Results for crystals of space group C2/m: net spin moment per atom, formation energy and degree of spin polarisation near the Fermi level

Calculations with PBEsol in GPAW provided the net spin moment per atom, formation energy and degree of spin polarisation near the Fermi level of the 10 crystals of space group C2/m collected in the following table.

| crystal | net moment per atom (μB) | formation energy (eV/atom) | degree of spin polarisation (%) |
|---|---|---|---|
| AlRuSb2O6 | 0.06 | -1.3635 | 21.6 |
| CaTiMn4Si4 | 0.65 | -0.4231 | 26.8 |
| Nb2Co7 | 0.62 | -0.1408 | 45.1 |
| CrAl8Mo | 0.07 | -0.1352 | 4.2 |
| Fe3Ni2Pt | 1.59 | -0.1062 | 37.0 |
| Co6Pd | 1.47 | 0.0547 | 72.2 |
| Co5Cu | 1.32 | 0.0693 | 67.3 |
| Co3Pd2 | 1.20 | 0.0726 | 70.6 |
| FeCo2Pt | 1.64 | 0.0962 | 72.7 |
| Co3Cu2 | 0.96 | 0.1459 | 67.9 |

The degree of spin polarisation near the Fermi level and the formation energy vary largely in the same direction: a higher degree of spin polarisation near the Fermi level usually coincides with a higher formation energy. CaTiMn4Si4 and CrAl8Mo do not follow the tendency. The degree of spin polarisation near the Fermi level is 26.8 % for CaTiMn4Si4 and 4.2 % for CrAl8Mo, so higher for CaTiMn4Si4, while the formation energy of CaTiMn4Si4 (-0.4231 eV/atom) is lower than that of CrAl8Mo (-0.1352 eV/atom). Of all the entries, Co3Cu2 shows the highest formation energy (0.1459 eV/atom), while AlRuSb2O6 shows the lowest formation energy (-1.3635 eV/atom).